The values in the following table are lattice parameter a and density for 6 crystals with the spinel structure that contain selenium, all computed with LDA in VASP.

| crystal | a (Å) | density (g/cm³) |
|---|---|---|
| Y2CdSe4 | 11.51 | 5.3 |
| Al2CdSe4 | 10.74 | 5.2 |
| ZnCr2Se4 | 10.30 | 5.9 |
| Cr2CuSe4 | 10.11 | 6.2 |
| CaY2Se4 | 11.75 | 4.4 |
| MgMn2Se4 | 10.30 | 5.5 |

On the whole, the lattice parameter a falls as the density rises: where the density is higher, the lattice parameter a is mostly smaller. Y2CdSe4 and Al2CdSe4 go against this tendency. Y2CdSe4 has the higher density (5.3 g/cm³ against 5.2 g/cm³), yet its lattice parameter a is larger (11.51 Å against 10.74 Å). The density is highest for Cr2CuSe4, with 6.2 g/cm³, and lowest for CaY2Se4, with 4.4 g/cm³.